Below are 15 crystals that contain tungsten with their Fermi velocity and density of states near the Fermi level, each calculated with AM05 using VASP.

```
crystal           mean Fermi velocity (×10⁵ m/s)  DOS within 0.2 eV of the Fermi level (states/eV per atom)
WMoN2 (P-3m1)                                7.6                                                        0.4
AlCu2W (P4/mmm)                              6.9                                                        0.3
TiWCN (R3m)                                  6.3                                                        0.3
HfWC2 (R-3m)                                 6.3                                                        0.3
ZrWN2 (P4/mmm)                               6.2                                                        0.5
ZrWC2 (R-3m)                                 6.0                                                        0.3
TiWC2 (R-3m)                                 6.0                                                        0.3
WSe3 (ReO3 type)                             5.9                                                        0.7
WMo (P4/nmm)                                 5.3                                                        0.5
WMoSiC (P3m1)                                4.4                                                        0.3
TiTaW2 (P4mm)                                4.4                                                        1.1
VWN2 (Imm2)                                  4.1                                                        0.5
TiAlRuW (F-43m)                              2.9                                                        1.2
Ni2WSb (Heusler)                             2.5                                                        1.2
TiAlWMo (F-43m)                              2.5                                                        1.0
```

As a rule, a higher density of states near the Fermi level goes with a lower Fermi velocity in this table. ZrWN2 runs against this: its density of states near the Fermi level is higher than that of WMoSiC (0.5 states/eV per atom against 0.3 states/eV per atom), but its Fermi velocity is higher (6.2 ×10⁵ m/s against 4.4 ×10⁵ m/s). Another pair runs against the tendency: WMoN2 has the higher density of states near the Fermi level (0.4 states/eV per atom, against 0.3 states/eV per atom for ZrWC2) but the higher Fermi velocity (7.6 ×10⁵ m/s, against 6.0 ×10⁵ m/s).